Computed net spin moment per atom and formation energy for crystals of space group Fmmm

We calculated the net spin moment per atom and formation energy of 8 crystals of space group Fmmm with PBEsol, using SIESTA 5.4.2. The results are given in the table.

```
crystal,net moment per atom (μB),formation energy (eV/atom)
Fe3Co2,2.151,0.03
CoNiB,0.187,-0.36
MnCo2,1.668,0.14
ScCoSn,0.000,-0.30
CoPdB,0.308,-0.09
Fe3Ni2,1.693,0.01
CoPtB,0.360,-0.08
Fe5Co2,2.258,0.00
```

Crystals with a higher formation energy mostly have a larger net spin moment per atom as well. The tendency does not hold for MnCo2 and Fe5Co2. Although the formation energy of MnCo2 is higher (0.14 eV/atom against 0.00 eV/atom), its net spin moment per atom is smaller (1.668 μB against 2.258 μB).

The mean net spin moment per atom is 2.034 μB over the 3 crystals that contain iron and 0.505 μB over the remaining ones. Down the group, the net spin moment per atom rises at each step: CoNiB 0.187 μB, CoPdB 0.308 μB, CoPtB 0.360 μB.